**Calculated minimum direct gaps of crystals of two elements**

Please find below the minimum direct gaps of 7 crystals of two elements, which I calculated with vdW-DF-cx in Quantum ESPRESSO 7.5. All structures had first been relaxed with r2SCAN+rVV10, and the calculations were made on those. The mean atomic mass follows from the formula alone and was not calculated.

| crystal | structure | mean atomic mass (u) | minimum direct gap (eV) |
|---|---|---|---|
| BN | zinc blende | 12.4 | 8.8 |
| WSe2 | P6_3/mmc | 113.9 | 1.5 |
| WS2 | P6_3/mmc | 82.7 | 1.8 |
| WTe2 | P6_3/mmc | 146.3 | 1.0 |
| BN | P-6m2 | 12.4 | 4.4 |
| BN | P6_3/mmc | 12.4 | 4.6 |
| MoTe2 | P6_3/mmc | 117.0 | 1.0 |

Down the group, the minimum direct gap becomes smaller at each step, as the series WS2 1.8 eV, WSe2 1.5 eV, WTe2 1.0 eV shows. The mean atomic mass and the minimum direct gap tend to move in opposite directions: crystals with a higher mean atomic mass mostly show a smaller minimum direct gap.